The table below lists the defect formation energy and maximum shift of a host atom of 13 point defects in crystals that contain tin, calculated with MACE-MPA-0 in MACE 0.3.16.

```
crystal     crystal structure                                                defect  defect formation energy (eV)  max. shift of a host atom (Å)
GeSnO4                   Cmmm                   Sn-on-Ge antisite, cell of 24 atoms                         -0.08                           0.13
SnBiSbS4                    –            Bi-on-Sb antisite, sheet, cell of 28 atoms                         -0.45                           0.14
Si3SnO8                  Cmmm                      H interstitial, cell of 25 atoms                          0.66                           0.24
CdSi2SnO6                C2/c                   Sn-on-Cd antisite, cell of 40 atoms                          0.60                           0.30
SiGe2Sn                 P-4m2                   Si-on-Ge antisite, cell of 32 atoms                          0.04                           0.05
PtSnTe4                  P2/m                      C interstitial, cell of 25 atoms                          3.38                           1.23
SiGe2SnO8                  P2             O vacancy (site 4 of 4), cell of 23 atoms                          4.06                           0.32
Si3Sn2                    R3m     Sn-on-Si antisite (site 6 of 6), cell of 30 atoms                         -0.61                           0.16
InAg6Sn                P4/mmm  Ag vacancy (next to 8 Ag and 4 In), cell of 31 atoms                          0.55                           0.07
Zn2HgSn3P6              P-4m2                   Hg-on-Zn antisite, cell of 24 atoms                          0.99                           0.40
HfSn3O8                  P2/m     Hf-on-Sn antisite (site 2 of 2), cell of 24 atoms                         -5.41                           0.02
Si5Ge6Sn                 Pmm2                     Sn interstitial, cell of 25 atoms                          2.85                           1.62
Si4SnC5                   R3m                          Sn vacancy, cell of 39 atoms                          2.75                           0.18
```

With a maximum shift of a host atom of 1.62 Å, the Sn interstitial in Si5Ge6Sn stands at the top of the set. The Hf-on-Sn antisite in HfSn3O8 stands at the bottom, with 0.02 Å. In the majority of cases, the crystals of higher defect formation energy are also those of larger maximum shift of a host atom. The Si-on-Ge antisite in SiGe2Sn and the Sn-on-Si antisite in Si3Sn2 go against this tendency. The Si-on-Ge antisite in SiGe2Sn has the higher defect formation energy of the two (0.04 eV against -0.61 eV). Yet its maximum shift of a host atom is smaller: 0.05 Å against 0.16 Å. Only neutral defects are considered, and the energies refer to exchange of atoms with the pure elements.